The data set covers 9 point defects in crystals that contain germanium. For each of them the table gives the change in volume per atom and distance to the site's neighbours, calculated with PBEsol in VASP.

| crystal | crystal structure | defect | change in volume (%) | mean distance to neighbours (Å) |
|---|---|---|---|---|
| Ge | P6_3/mmc | 25% Sb, +1.5% biaxial strain in the (0001) plane | 12.8 | 2.71 |
| GeSn3O8 | Immm | Bi-doped, cell of 24 atoms | 3.3 | 2.17 |
| Ge3Sn3N8 | Pm | 12.5% C | 2.5 | 2.04 |
| YCo2Ge2 | I4/mmm | Ni-doped, cell of 25 atoms | 0.3 | 2.32 |
| MgZnGe2O6 | R3 | Ga-doped, cell of 40 atoms | 0.3 | 1.98 |
| Si3GeSnC3 | P3m1 | Ga-doped, cell of 32 atoms | -0.4 | 2.29 |
| SiGe3O8 | Immm | 16.7% B | -0.6 | 1.98 |
| SiGe5Sn2 | P3m1 | 20% Ga | -0.7 | 2.53 |
| SiGe3 | R3m | P-doped, cell of 28 atoms | -1.0 | 2.37 |

Across this table, the distance to the site's neighbours shows no clear dependence on the change in volume per atom. The 3 crystals that contain oxygen have a mean distance to the site's neighbours of 2.04 Å, the others one of 2.38 Å.